**Calculated density of states near the Fermi level and work function for films that contain silver**

This table reports calculated density of states near the Fermi level and work function for 14 films that contain silver. The calculations used r2SCAN+rVV10 in VASP. Geometries were taken from a prior relaxation with PBEsol.

| crystal | crystal structure | film | DOS within 0.2 eV of the Fermi level (states/eV per atom) | work function (eV) |
|---|---|---|---|---|
| AlAgAu(11-20) | R3m | 5.9 Å | 0.27 | 4.4 |
| InAg(100) | – | 7 Å, In at the surface | 0.36 | 4.3 |
| MgScAg2(110) | – | 10 Å, Mg at the surface | 0.53 | 3.9 |
| ScAg(110) | CsCl type | 7.2 Å | 1.00 | 3.7 |
| Ti4CuAg(110) | P4/mmm | 6.2 Å | 1.61 | 4.1 |
| TiAl5AgW2(010) | Fmm2 | 6.7 Å | 0.79 | 4.4 |
| Zn2AgAu(110) | Heusler | 4.4 Å | 0.53 | 4.5 |
| Al2NiAg(11-20) | R-3m | 4.2 Å | 0.66 | 4.5 |
| LiGa4AgIr2(110) | – | 8 Å, Ag at the surface | 0.42 | 4.7 |
| LiScAg2(110) | – | 10 Å, Li at the surface | 0.47 | 3.4 |
| AgW3(010) | Cmmm | 8.8 Å | 0.78 | 4.9 |
| Sc2AgAuGe2(10-10) | – | 8 Å, Au at the surface | 0.47 | 4.1 |
| ScZnAg2(110) | – | 10 Å, Zn at the surface | 0.47 | 4.1 |
| AgPt3(111) | Cu3Au type | 6.8 Å | 1.04 | 5.5 |

AgPt3(111) has the largest work function in the table (5.5 eV), and LiScAg2(110) the smallest work function (3.4 eV). Sorting the crystals by work function does not produce any clear ordering in density of states near the Fermi level.